# Calculated work function and density of states near the Fermi level for single layers

This covers 6 single layers. The work function and density of states near the Fermi level in the table were all obtained from PBEsol calculations in PySCF. The structures themselves come from an earlier relaxation with PBE, not with the method used here.

```
crystal	work function (eV)	DOS within 0.2 eV of the Fermi level (states/eV per atom)
NbTe2	4.711	0.746
ReTe2	3.129	0.627
ReWMo2Se8	4.067	0.409
ReWMo2S8	4.338	0.383
ReWMo2Te8	3.223	0.315
YCI	4.593	0.291
```

In this set, knowing the work function doesn't tell you much about the density of states near the Fermi level. Taking the 3 crystals that contain tellurium as one group, their mean density of states near the Fermi level is 0.563 states/eV per atom, while the other crystals average 0.361 states/eV per atom.